Computed band gap and volume per atom for a set of crystals with the rock-salt structure that contain oxygen

For 8 crystals with the rock-salt structure that contain oxygen we collect here the band gap and volume per atom, obtained from calculations with LAK in VASP. Unlike the other columns, the mean atomic mass is not calculated but read off from the formula.

```
crystal,band gap (eV),mean atomic mass (u),volume per atom (Å³)
BeO,9.78,12.5,6.0
MgO,5.95,20.2,9.3
BaO,2.51,76.7,22.0
ZnO,1.63,40.7,10.1
NiO,1.24,37.3,9.5
CdO,0.23,64.2,13.7
EuO,0.00,84.0,16.8
ZrO,0.00,53.6,12.5
```

In this set, no crystal exceeds BaO in volume per atom (22.0 Å³), and none falls below BeO (6.0 Å³). As a rule, crystals with a larger volume per atom also tend to have a higher mean atomic mass, though the tendency is not strict. The tendency breaks down for BaO and EuO: BaO has the larger volume per atom of the two (22.0 Å³ against 16.8 Å³), yet its mean atomic mass (76.7 u) is lower than that of EuO (84.0 u).